We calculated the effective hole masses of 10 crystals that contain molybdenum with r2SCAN+rVV10, using VASP 6.6.1, and collected the results in the table below. The geometries come from an earlier relaxation with PBE+D3(BJ). The mean atomic mass in the table comes straight from the formula, not from the calculations.

| crystal | hole mass (mₑ) | mean atomic mass (u) |
|---|---|---|
| WMoSe4 (Pmma) | 0.84 | 99 |
| Mo4SeS7 (Cm) | 0.71 | 57 |
| WMoSe2S2 (P-6m2) | 0.71 | 84 |
| WMoSeS3 (Cm) | 0.69 | 76 |
| W3MoSe4S4 (Pm) | 0.73 | 91 |
| WMoO4 (Cm) | 0.49 | 57 |
| MoS2 (P6_3/mmc) | 0.67 | 53 |
| WMoSe3S (Cm) | 0.81 | 91 |
| Mo4TeSe7 (Pm) | 0.95 | 89 |
| MoTeSe (R3m) | 0.98 | 101 |

Looking at the effective hole mass, MoTeSe comes out on top with 0.98 mₑ, and WMoO4 comes last with 0.49 mₑ. On the whole, the mean atomic mass goes up with the effective hole mass: where the effective hole mass is larger, the mean atomic mass is mostly higher too. One exception is Mo4SeS7 compared with WMoSeS3: Mo4SeS7 has the larger effective hole mass of the two (0.71 mₑ against 0.69 mₑ), yet its mean atomic mass is lower (57 u against 76 u).